# Computed minimum direct gap and mean nearest-neighbour distance of crystals that contain magnesium

The table lists the minimum direct gap and mean nearest-neighbour distance of 8 crystals that contain magnesium, calculated at the PBEsol level with VASP.

```
crystal              minimum direct gap (eV)  mean nearest-neighbour distance (Å)
Mg3ZnSi2O8 (Pmc2_1)                    4.144                                1.763
MgHfAl2O6 (R32)                        3.787                                1.904
LuYMgO4 (I4mm)                         3.300                                1.998
MgZn2O3 (I4/mmm)                       2.647                                2.119
LaMg2NbO6 (Fm-3m)                      0.295                                2.199
Mg3Zn5S8 (Pm)                          2.479                                2.343
MgZn3SeS3 (Cm)                         1.904                                2.351
MgCd5Te6 (P3m1)                        0.854                                2.806
```

A larger mean nearest-neighbour distance is, for the most part, accompanied by a smaller minimum direct gap. A counterexample is given by MgZn3SeS3 and LaMg2NbO6. With a mean nearest-neighbour distance of 2.351 Å, MgZn3SeS3 exceeds LaMg2NbO6 (2.199 Å) in this respect, but its minimum direct gap, 1.904 eV, is larger than the 0.295 eV found for LaMg2NbO6.